# Results for films with (11-20) faces: work function, surface energy and density of states near the Fermi level

I computed the work function, surface energy and density of states near the Fermi level of 10 films with (11-20) faces at the PBE level with VASP 6.6.1, and the table below summarizes the values.

```
crystal           crystal structure    film  work function (eV)  surface energy (J/m²)  DOS within 0.2 eV of the Fermi level (states/eV per atom)
CoPtO2(11-20)                  R-3m   5.7 Å               4.923                    1.5                                                       0.64
Cu2Pt(11-20)              CdI2 type   4.0 Å               4.825                    1.8                                                       0.85
SiGe4C3(11-20)                 P3m1   6.7 Å               4.537                    0.7                                                       0.24
NiAuSn2(11-20)                P-3m1  12.5 Å               4.452                    0.8                                                       0.60
Co2Ni3Cu2(11-20)                R3m   5.0 Å               4.425                    2.1                                                       1.28
TaAlSiC(11-20)                  R3m   7.6 Å               4.075                    1.8                                                       0.21
Al3Cu(11-20)                   R-3m   8.5 Å               3.987                    1.0                                                       0.33
ZrTaCN(11-20)                   R3m   8.0 Å               3.348                    2.8                                                       0.39
BaGaCu2(11-20)                 R-3m   4.3 Å               2.895                    0.7                                                       0.90
Y2C(11-20)                     R-3m   7.2 Å               2.774                    1.2                                                       0.89
```

Within this set, the work function and the density of states near the Fermi level vary without any evident connection. The density of states near the Fermi level ranges from 0.21 states/eV per atom for TaAlSiC(11-20) to 1.28 states/eV per atom for Co2Ni3Cu2(11-20).